Computed values for crystals with the rutile structure: lattice parameter c and shear modulus

Below, the lattice parameter c and shear modulus of 10 crystals with the rutile structure are shown. These values were obtained from PBE calculations in VASP 6.6.1.

| crystal | c (Å) | shear modulus (GPa) |
|---|---|---|
| PbO2 | 3.4439 | 42.8 |
| TeO2 | 3.4206 | 49.4 |
| SnO2 | 3.2427 | 84.0 |
| CoF2 | 3.2361 | 32.9 |
| ZnF2 | 3.1845 | 34.3 |
| NiF2 | 3.1218 | 40.7 |
| TiO2 | 2.9676 | 109.1 |
| GeO2 | 2.9080 | 122.2 |
| WO2 | 2.7109 | 151.7 |
| SiO2 | 2.6935 | 201.6 |

In most cases, a larger lattice parameter c goes with a lower shear modulus. Exceptions may occur. Against this tendency, the shear modulus of PbO2 (42.8 GPa) is higher than that of CoF2 (32.9 GPa), although PbO2 has a larger lattice parameter c (3.4439 Å against 3.2361 Å).